# Change in volume per atom and distance to the site's neighbours for cobalt-doped crystals

For 10 cobalt-doped crystals, change in volume per atom and distance to the site's neighbours were calculated with MACE-MPA-0, using MACE 0.3.16.

| crystal | crystal structure | defect | change in volume (%) | mean distance to neighbours (Å) |
|---|---|---|---|---|
| ZrNi2Si2 | I4/mmm | Co-doped, cell of 25 atoms | -0.2 | 2.25 |
| Al2CuRu | Cmme | Co-doped, cell of 32 atoms | -0.2 | 2.67 |
| NiPtSi2 | Pmc2_1 | Co-doped, cell of 32 atoms | -0.3 | 2.53 |
| SiGe2Sn | Pm | Co-doped, cell of 24 atoms | -0.4 | 2.31 |
| AlNi | CsCl type | Co-doped, cell of 32 atoms | -0.5 | 2.51 |
| TiPd3 | P6_3/mmc | Co-doped, cell of 48 atoms | -0.5 | 2.73 |
| Ti2CS | P6_3/mmc | Co-doped, cell of 32 atoms | -0.7 | 1.99 |
| Nb3Ir | Pm-3n | Co-doped, cell of 32 atoms | -0.8 | 2.87 |
| Si7Ge | R3m | Co-doped, cell of 32 atoms | -1.0 | 2.23 |
| AlCuTeS | I2_12_12_1 | Co-doped, cell of 32 atoms | -1.3 | 2.39 |

Co-doped Nb3Ir has the largest distance to the site's neighbours in the table, 2.87 Å, and Co-doped Ti2CS the smallest, 1.99 Å. No clear trend links the distance to the site's neighbours to the change in volume per atom in these crystals. A similar distance to the site's neighbours need not mean a similar change in volume per atom. Co-doped ZrNi2Si2 has 2.25 Å and -0.2 %, Co-doped Si7Ge has 2.23 Å and -1.0 %.